The following table collects calculated minimum direct gaps for 12 crystals that contain tin. We obtain them with PBE in GPAW 26.7.0. The crystal structures come from an earlier relaxation with PBEsol. The calculations do not produce the mean atomic mass. It follows from the formula.

| crystal | mean atomic mass (u) | minimum direct gap (eV) |
|---|---|---|
| SnPb3Te2Se2 (C2/m) | 144.18 | 0.19 |
| GeSnTe2 (Cm) | 111.63 | 0.30 |
| BaSrCa2Sn2 (Pmn2_1) | 90.42 | 0.31 |
| Hf3SnO8 (P-4m2) | 65.18 | 2.74 |
| CdSnO3 (Pnma) | 55.82 | 0.95 |
| Ti2SnPbO6 (Fm-3m) | 51.76 | 1.28 |
| SrSnO3 (cubic perovskite) | 50.87 | 2.28 |
| Si3Sn (R3m) | 50.74 | 0.38 |
| SnO2 (P6_422) | 50.24 | 2.06 |
| BaSrTiSnO6 (P4mm) | 48.75 | 2.28 |
| SiSn3O8 (Cmmm) | 42.68 | 1.33 |
| BaSnP2O8 (P-3m1) | 37.16 | 3.76 |

As a rule, the mean atomic mass is lower where the minimum direct gap is larger. Compare Hf3SnO8 with Si3Sn: the minimum direct gap is 2.74 eV for Hf3SnO8 and 0.38 eV for Si3Sn, while the mean atomic mass is 65.18 u and 50.74 u. So the crystal with the larger minimum direct gap here has the higher mean atomic mass. Another exception comes from SrSnO3 and SiSn3O8. The minimum direct gap of SrSnO3 is larger (2.28 eV versus 1.33 eV), yet SrSnO3 has a higher mean atomic mass than SiSn3O8, with 50.87 u compared with 42.68 u.